# Crystals of space group I4_1/amd and their elastic constant C44, density, volume per atom and elastic constant C12

The table below lists the elastic constant C44, density, volume per atom and elastic constant C12 of 13 crystals of space group I4_1/amd, calculated with PET-OMAD-S in UPET.

| crystal | C44 (GPa) | density (g/cm³) | volume per atom (Å³) | C12 (GPa) |
|---|---|---|---|---|
| MoB | 184 | 8.723 | 10.162 | 182.02 |
| WB | 201 | 15.713 | 10.285 | 214.93 |
| ZrSiO4 | 101 | 4.652 | 10.904 | 63.05 |
| HfTiC2 | 131 | 9.325 | 11.147 | 112.12 |
| ScAsO4 | 81 | 4.357 | 11.679 | 56.27 |
| LuAsO4 | 46 | 6.654 | 13.055 | 54.03 |
| YTaO4 | 29 | 6.396 | 14.445 | 64.95 |
| Al2Mo | 98 | 5.590 | 14.843 | 182.70 |
| Ge2C | 87 | 5.755 | 15.127 | 74.36 |
| NbAl | 48 | 6.018 | 16.542 | 145.86 |
| CaSi2 | 39 | 2.670 | 19.954 | 22.77 |
| SrSi2 | 39 | 3.614 | 22.023 | 32.37 |
| YVSe4 | 16 | 4.689 | 26.899 | 21.19 |

There is a clear tendency in the table. Crystals whose elastic constant C44 is higher usually have a volume per atom that is smaller. Not every pair follows this. For Ge2C and LuAsO4 the elastic constant C44 is 87 GPa and 46 GPa, and the volume per atom is 15.127 Å³ and 13.055 Å³, so Ge2C has the higher elastic constant C44 but the larger volume per atom. Start with the extremes: the elastic constant C44 is highest for WB, at 201 GPa, and lowest for YVSe4, at 16 GPa.